r2SCAN calculations performed in VASP 6.6.1 provide the band gap on the k-point mesh and maximum atomic spin moment of the 8 crystals of four elements collected here. Prior to these calculations, all structures were relaxed with PBE+U. Gaps under 0.1 eV are given as zero. No calculation is needed for the mean atomic mass, which follows from the composition given by the formula.

| crystal | structure | gap on the k-point mesh (eV) | max. spin moment of an atom (μB) | mean atomic mass (u) |
|---|---|---|---|---|
| Ba3ScNiO6 | R-3c | 0.00 | 1.0 | 55.60 |
| LiTaNiO4 | C2 | 0.72 | 1.7 | 44.37 |
| NbVInO6 | P4_2nm | 0.61 | 1.0 | 39.41 |
| LuV4Ni3O12 | R-3 | 0.00 | 1.5 | 37.34 |
| Mn2InMo4O17 | P-3m1 | 0.00 | 2.5 | 36.69 |
| K2GaNiF7 | Imma | 3.36 | 1.8 | 30.87 |
| KVCrO5 | Pmn2_1 | 0.00 | 1.9 | 27.75 |
| Al2FeO4F | P1 | 1.69 | 4.1 | 24.10 |

- Maximum atomic spin moment and mean atomic mass are negatively correlated in this set: crystals whose maximum atomic spin moment is larger mostly have a lower mean atomic mass.
- This does not apply to every pair. LiTaNiO4 has a larger maximum atomic spin moment than NbVInO6 (1.7 μB and 1.0 μB) and nevertheless a higher mean atomic mass (44.37 u and 39.41 u).
- For the crystals that contain nickel, 4 in number, the maximum atomic spin moment averages 1.5 μB. The others average 2.4 μB.